Using SevenNet and SevenNet-l3i5, we determined the bulk modulus, volume per atom and shear modulus of 15 crystals of two elements. The table summarizes these results. The mean atomic mass was not a result of the calculations but followed from the chemical formula.

```json
[
  {"crystal": "GePb", "structure": "zinc blende", "mean atomic mass (u)": 139.9, "bulk modulus (GPa)": 32.8, "volume per atom (Å³)": 33.505, "shear modulus (GPa)": 3},
  {"crystal": "ZnTe", "structure": "wurtzite", "mean atomic mass (u)": 96.5, "bulk modulus (GPa)": 44.0, "volume per atom (Å³)": 29.664, "shear modulus (GPa)": 18},
  {"crystal": "Si9Sn7", "structure": "R3m", "mean atomic mass (u)": 67.7, "bulk modulus (GPa)": 53.8, "volume per atom (Å³)": 26.766, "shear modulus (GPa)": 25},
  {"crystal": "Ge7C", "structure": "P-43m", "mean atomic mass (u)": 65.1, "bulk modulus (GPa)": 61.8, "volume per atom (Å³)": 20.995, "shear modulus (GPa)": 20},
  {"crystal": "Ti3Ni2", "structure": "P-3m1", "mean atomic mass (u)": 52.2, "bulk modulus (GPa)": 105.3, "volume per atom (Å³)": 15.611, "shear modulus (GPa)": 24},
  {"crystal": "NbGe2", "structure": "I4/mmm", "mean atomic mass (u)": 79.4, "bulk modulus (GPa)": 133.3, "volume per atom (Å³)": 16.693, "shear modulus (GPa)": 81},
  {"crystal": "CoAg", "structure": "WC type", "mean atomic mass (u)": 83.4, "bulk modulus (GPa)": 135.9, "volume per atom (Å³)": 14.591, "shear modulus (GPa)": 44},
  {"crystal": "ScRu", "structure": "CsCl type", "mean atomic mass (u)": 73.0, "bulk modulus (GPa)": 141.6, "volume per atom (Å³)": 16.607, "shear modulus (GPa)": 42},
  {"crystal": "ZrO2", "structure": "C2/m", "mean atomic mass (u)": 41.1, "bulk modulus (GPa)": 155.0, "volume per atom (Å³)": 15.385, "shear modulus (GPa)": 43},
  {"crystal": "GeO2", "structure": "C2/m", "mean atomic mass (u)": 34.9, "bulk modulus (GPa)": 162.0, "volume per atom (Å³)": 11.309, "shear modulus (GPa)": 59},
  {"crystal": "TiO2", "structure": "C2/m", "mean atomic mass (u)": 26.6, "bulk modulus (GPa)": 173.6, "volume per atom (Å³)": 12.229, "shear modulus (GPa)": 57},
  {"crystal": "Pd3Ru", "structure": "Cu3Au type", "mean atomic mass (u)": 105.1, "bulk modulus (GPa)": 195.2, "volume per atom (Å³)": 14.998, "shear modulus (GPa)": 58},
  {"crystal": "V3Rh5", "structure": "Amm2", "mean atomic mass (u)": 83.4, "bulk modulus (GPa)": 224.1, "volume per atom (Å³)": 13.872, "shear modulus (GPa)": 39},
  {"crystal": "Al2O3", "structure": "R-3c", "mean atomic mass (u)": 20.4, "bulk modulus (GPa)": 228.5, "volume per atom (Å³)": 8.751, "shear modulus (GPa)": 142},
  {"crystal": "CuRu3", "structure": "R-3m", "mean atomic mass (u)": 91.7, "bulk modulus (GPa)": 297.6, "volume per atom (Å³)": 13.829, "shear modulus (GPa)": 79}
]
```

Among these crystals, the shear modulus was highest for Al2O3, with 142 GPa, and lowest for GePb, with 3 GPa. In general, a higher bulk modulus went together with a higher shear modulus, although not in every case. The tendency did not hold for V3Rh5 compared with NbGe2: with a higher bulk modulus (224.1 GPa against 133.3 GPa), V3Rh5 had a lower shear modulus, 39 GPa against 81 GPa. The shear modulus of V3Rh5 (39 GPa) and that of Al2O3 (142 GPa) differed clearly, although their bulk modulus was nearly the same, at 224.1 GPa and 228.5 GPa. Grouping the crystals showed a mean shear modulus of 75 GPa for the 4 that contain oxygen, against 39 GPa for all others.